Using PBEsol as implemented in GPAW, we computed the lattice parameter b and lattice parameter a of 7 crystals of space group Imm2 that contain chlorine, and the table shows them side by side.

| crystal | b (Å) | a (Å) |
|---|---|---|
| K2OsBr2Cl4 | 9.7385 | 7.02 |
| CsRbPdBrCl5 | 7.2169 | 7.15 |
| CsRbAl2BrCl5 | 7.3189 | 7.25 |
| CsRbGa2BrCl5 | 7.3155 | 7.28 |
| CsRbPdBr5Cl | 7.3319 | 7.28 |
| CsRbIn2BrCl5 | 7.7447 | 7.60 |
| CsRbSnI5Cl | 8.1404 | 8.10 |

There is no obvious trend linking lattice parameter a to lattice parameter b among these crystals. No other crystal in the table reaches the lattice parameter a of CsRbSnI5Cl, 8.10 Å, and none falls below that of K2OsBr2Cl4, 7.02 Å. These results say nothing about whether each crystal can be made. Some of them have so far existed only on paper.